Listed below are 11 crystals of space group P6_3mc that contain antimony with their elastic constant C12, elastic constant C44, shear modulus and longitudinal speed of sound, all calculated with PBEsol in VASP.

| crystal | C12 (GPa) | C44 (GPa) | shear modulus (GPa) | longitudinal speed of sound (km/s) |
|---|---|---|---|---|
| KSnSb | 15.61 | 14 | 13.41 | 3.08 |
| NaSnSb | 17.82 | 14 | 12.51 | 2.94 |
| LiCdSb | 45.06 | 15 | 16.31 | 3.35 |
| LiMgSb | 35.40 | 15 | 16.75 | 3.97 |
| BeAgSb | 55.22 | 17 | 23.15 | 3.60 |
| BeAuSb | 74.45 | 18 | 24.39 | 3.35 |
| Ga2InSb3 | 32.95 | 20 | 23.79 | 3.75 |
| CaAlSbO | 42.13 | 30 | 33.00 | 5.02 |
| Ga4SbAs3 | 41.51 | 31 | 37.94 | 4.59 |
| Ga4SbP3 | 46.87 | 37 | 45.13 | 5.36 |
| Ga4SbN3 | 81.92 | 55 | 47.78 | 5.33 |

In general, a higher elastic constant C44 goes with a higher longitudinal speed of sound in this table. For BeAuSb (elastic constant C44 18 GPa, longitudinal speed of sound 3.35 km/s) and LiMgSb (elastic constant C44 15 GPa, longitudinal speed of sound 3.97 km/s), the tendency fails: the higher elastic constant C44 belongs to BeAuSb, yet its longitudinal speed of sound is lower. Averaged over the 4 crystals that contain gallium, the longitudinal speed of sound is 4.76 km/s. For the rest, it is 3.62 km/s.